**Effective electron masses of crystals that contain lead**

Here we look at 7 crystals that contain lead. Their effective electron masses were calculated with PBE, using GPAW 26.7.0, and are given in the table. We did not need any calculation for the mean atomic mass, because it comes straight from the formula.

```
crystal             mean atomic mass (u)  electron mass (mₑ)
MgMoPb2O6 (I4/m)                   63.06                1.01
TiSnPb2O6 (I4mm)                   67.70                0.72
BaHf2PbO6 (Amm2)                   79.75                0.97
Nb2Pb2O7 (Fd-3m)                   64.75                0.91
SnPbTeS (Pm)                      121.39                0.37
HfPbSO2 (P4/mmm)                   89.95                0.18
Pb12TeSeS10 (C2/m)                125.57                0.15
```

When we compare the mean atomic mass with the effective electron mass, we see that a higher mean atomic mass usually comes with a smaller effective electron mass. This does not hold for BaHf2PbO6 and TiSnPb2O6, though: the mean atomic mass of BaHf2PbO6 is higher (79.75 u compared with 67.70 u), yet its effective electron mass is larger than that of TiSnPb2O6 (0.97 mₑ compared with 0.72 mₑ). The effective electron mass ranges from 0.15 mₑ for Pb12TeSeS10 up to 1.01 mₑ for MgMoPb2O6. We split the table into the 3 crystals that contain sulfur and the others. The mean effective electron mass is 0.23 mₑ for the first group and 0.90 mₑ for the second.